Here we look at 12 crystals that contain cadmium. For each one the table gives mean nearest-neighbour distance and elastic constant C12, calculated with PBEsol using the unnamed plane-wave code.

| crystal | mean nearest-neighbour distance (Å) | C12 (GPa) |
|---|---|---|
| Mg2ZnCdO4 (P-4m2) | 2.003 | 67.5 |
| TiCdCo6C2 (P4/mmm) | 2.013 | 150.1 |
| GaIn3Cd2O8 (R-3m) | 2.097 | 120.5 |
| Mg2ZnCdO4 (P4/mmm) | 2.197 | 115.3 |
| LiAlCd2Se4 (I-42m) | 2.475 | 35.3 |
| AlCd2AuSe4 (I-42m) | 2.487 | 53.5 |
| Cd4HgS5 (I-4) | 2.523 | 49.0 |
| MgCd3Se2S2 (P3m1) | 2.534 | 46.7 |
| Cd6Se5S (P3m1) | 2.603 | 45.3 |
| Ga4CdBi4S (R3m) | 2.637 | 28.1 |
| Cd3HgTe2Se2 (P3m1) | 2.697 | 39.0 |
| CdAu2SnTe4 (I-42m) | 2.733 | 45.0 |

The elastic constant C12 and the mean nearest-neighbour distance tend to move in opposite directions. A crystal with a higher elastic constant C12 usually has a smaller mean nearest-neighbour distance. The tendency does not hold everywhere. Take MgCd3Se2S2 and LiAlCd2Se4. The elastic constant C12 of MgCd3Se2S2 is 46.7 GPa and that of LiAlCd2Se4 is 35.3 GPa, so MgCd3Se2S2 has the higher elastic constant C12. Even so, the mean nearest-neighbour distance of MgCd3Se2S2 is larger than that of LiAlCd2Se4, 2.534 Å compared with 2.475 Å.